## Results for crystals of two elements: minimum optical phonon frequency, volume per atom and maximum zone-centre phonon frequency without LO shift

Below are 13 crystals of two elements, each with its minimum optical phonon frequency, volume per atom and maximum zone-centre phonon frequency without LO shift as calculated with PBE in CP2K.

| crystal | structure | min. optical phonon at Γ (cm⁻¹) | volume per atom (Å³) | max. phonon at Γ, no LO shift (cm⁻¹) |
|---|---|---|---|---|
| CO2 | P6_222 | -234.10 | 8.304 | 1183.3 |
| WO3 | P-42_1m | 36.33 | 14.109 | 1018.6 |
| IrO2 | rutile | 177.78 | 10.817 | 732.6 |
| SnC | P6_3mc | 77.59 | 16.765 | 620.1 |
| Si3C | P-4m2 | 194.67 | 14.866 | 615.5 |
| Al3Te4 | Fd-3m | 57.79 | 28.829 | 304.3 |
| Al2Mo | I4/mmm | 241.59 | 15.429 | 299.5 |
| LuAl3 | Cu3Au type | 169.78 | 18.412 | 275.0 |
| W2Mo | I4/mmm | 145.10 | 15.983 | 243.2 |
| IrRu | WC type | 163.73 | 14.144 | 219.4 |
| ZnSe | wurtzite | 52.59 | 23.802 | 202.0 |
| Al2Sn | antifluorite | 162.33 | 25.242 | 175.4 |
| Hf3Sn | Fm-3m | 84.74 | 21.899 | 150.8 |

Crystals with a higher maximum zone-centre phonon frequency without LO shift mostly have a smaller volume per atom. Counter to this tendency, the volume per atom of SnC (16.765 Å³) is larger than that of IrRu (14.144 Å³), even though the maximum zone-centre phonon frequency without LO shift of SnC is higher (620.1 cm⁻¹ vs 219.4 cm⁻¹). The phonon frequencies below follow the usual convention, in which a negative sign marks an imaginary frequency. An imaginary frequency indicates that the structure is not stable as it stands.